**Computed mean nearest-neighbour distance and surface energy of films with (110) faces**

Calculated values of the mean nearest-neighbour distance and surface energy are reported for 17 films with (110) faces. All calculations were performed with the unnamed plane-wave code at the PBEsol level.

| crystal | crystal structure | film | mean nearest-neighbour distance (Å) | surface energy (J/m²) |
|---|---|---|---|---|
| YPO4(110) | I4_1/amd | 7.3 Å | 1.6708 | 0.9 |
| MoB4(110) | Immm | 10.1 Å | 1.8298 | 2.3 |
| GaN(110) | zinc blende | 9.5 Å | 1.9041 | 1.9 |
| TiNbC2(110) | P4/mmm | 4.4 Å | 2.1266 | 1.9 |
| V2In(110) | I4/mmm | 4.5 Å | 2.3252 | 1.8 |
| GaP(110) | zinc blende | 15.4 Å | 2.3400 | 0.9 |
| BeTe(110) | zinc blende | 5.9 Å | 2.3782 | 0.5 |
| MnAlCo2(110) | Heusler | 6.0 Å | 2.3911 | 2.7 |
| GeSe2(110) | Pa-3 | 4.8 Å | 2.4071 | 0.2 |
| Al2GaCo3(110) | P4/mmm | 8.0 Å | 2.4098 | 2.2 |
| HfNiGe(110) | half-Heusler | 8.2 Å | 2.4330 | 2.4 |
| IrRuSi2(110) | P4/mmm | 10.5 Å | 2.4560 | 0.8 |
| HfTiSi2Ge2(110) | F222 | 6.4 Å | 2.4949 | 1.8 |
| In2CoNi(110) | P4/mmm | 6.6 Å | 2.6208 | 1.2 |
| Ta3WMo2(110) | P4/mmm | 9.0 Å | 2.7098 | 3.0 |
| Nb8Au(110) | I4/mmm | 20.5 Å | 2.7884 | 2.7 |
| Na3Bi(110) | Fm-3m | 10.8 Å | 3.1899 | 0.4 |

Among the crystals listed, Ta3WMo2(110) exhibits the highest surface energy, at 3.0 J/m², while GeSe2(110) exhibits the lowest, at 0.2 J/m². The mean nearest-neighbour distances are not ordered in any evident manner by the surface energies.